This entry collects effective hole mass, mean nearest-neighbour distance, effective electron mass and bulk modulus of 6 crystals that contain gallium, each obtained with SG4 in VASP.

```
crystal	hole mass (mₑ)	mean nearest-neighbour distance (Å)	electron mass (mₑ)	bulk modulus (GPa)
Ga2TeSeS (Cc)	0.456	2.380	0.346	24.7
Ga3CuP2S2 (P-4m2)	0.338	2.307	0.132	86.7
Ga3CuP2Se2 (P-4m2)	0.209	2.358	0.075	78.0
Zn2GaAgTe4 (I-42m)	0.176	2.640	0.067	49.7
Al4GaSb2As3 (I-4m2)	0.181	2.518	0.144	64.9
Mg2AlGa3O8 (R-3m)	1.413	1.952	0.303	179.6
```

Crystals with a larger effective hole mass mostly have a larger effective electron mass as well, though not without exception. Ga3CuP2S2 and Al4GaSb2As3 go against this tendency: Ga3CuP2S2 has the larger effective hole mass (0.338 mₑ against 0.181 mₑ), yet its effective electron mass is smaller (0.132 mₑ against 0.144 mₑ). The effective electron mass ranges from 0.067 mₑ for Zn2GaAgTe4 to 0.346 mₑ for Ga2TeSeS.

These results do not tell whether each crystal can be prepared, and some of the structures exist only on paper.